Computed longitudinal speed of sound, elastic constant C12, Debye temperature and elastic constant C13 for crystals of space group P-6m2

For 11 crystals of space group P-6m2, the table gives the longitudinal speed of sound, elastic constant C12, Debye temperature and elastic constant C13 obtained from PET-MAD-S 1.6 calculations in UPET.

\begin{tabular}{lrrrr}
\hline
crystal & longitudinal speed of sound (km/s) & C12 (GPa) & elastic Debye temperature (K) & C13 (GPa) \\
\hline
Zr2TiNbN4 & 8.2 & 122.24 & 737 & 92 \\
TaNb2CN2 & 7.2 & 141.32 & 649 & 91 \\
Zr2TaNbN4 & 7.1 & 134.21 & 638 & 96 \\
ZrHfMo2N4 & 6.6 & 144.26 & 582 & 92 \\
TiW2CN2 & 6.6 & 157.96 & 604 & 125 \\
V2SeS & 6.5 & 74.55 & 532 & 96 \\
Hf2NbMoN4 & 6.3 & 162.60 & 565 & 97 \\
ZrNbRuC & 6.0 & 108.87 & 401 & 147 \\
TaRuWC & 5.4 & 142.70 & 398 & 203 \\
BaAlGa & 4.1 & 19.70 & 258 & 24 \\
Ag2SnBi & 2.7 & 60.34 & 73 & 59 \\
\hline
\end{tabular}

The longitudinal speed of sound and the Debye temperature tend to rise together: crystals with a higher longitudinal speed of sound mostly show a higher Debye temperature. Compare V2SeS and Hf2NbMoN4. Although the longitudinal speed of sound of V2SeS is higher (6.5 km/s against 6.3 km/s), its Debye temperature (532 K) is lower than the 565 K of Hf2NbMoN4.